Using VASP with r2SCAN, we calculated the band gap on the k-point mesh and net spin moment per atom of 13 crystals that contain oxygen, and the results are collected in the table. All crystal structures had been relaxed with PBE+U before these calculations. Zero stands for any gap under 0.1 eV. The mean atomic mass needs no calculation beyond the formula itself.

| crystal | structure | gap on the k-point mesh (eV) | net moment per atom (μB) | mean atomic mass (u) |
|---|---|---|---|---|
| Ba3MnSb2O9 | C2/c | 1.4 | 0.333 | 57 |
| VAg3O4 | C2/c | 1.3 | 0.000 | 55 |
| Ba3TiFe2O8 | Ama2 | 1.5 | 0.000 | 50 |
| CsRb2V3O6 | P1 | 0.5 | 0.000 | 46 |
| BaY2Mn2O7 | I4/mmm | 0.0 | 0.667 | 45 |
| SrMnSn2O7 | Ama2 | 1.4 | 0.273 | 45 |
| BaSr2Mn2O7 | I4/mmm | 0.0 | 0.509 | 45 |
| Co5HgO8 | F-43m | 1.0 | 0.214 | 45 |
| LaMgCrO4 | P4/nmm | 2.2 | 0.000 | 40 |
| CsVSi2O6 | Pmn2_1 | 0.9 | 0.200 | 34 |
| ZnCr4CoO8 | F-43m | 1.6 | 0.643 | 33 |
| Ti2CoO4 | spinel | 0.0 | 0.143 | 31 |
| Ca2VSeO6 | I4/m | 0.4 | 0.000 | 31 |

Comparing band gap on the k-point mesh with net spin moment per atom across the entries reveals no clear pattern.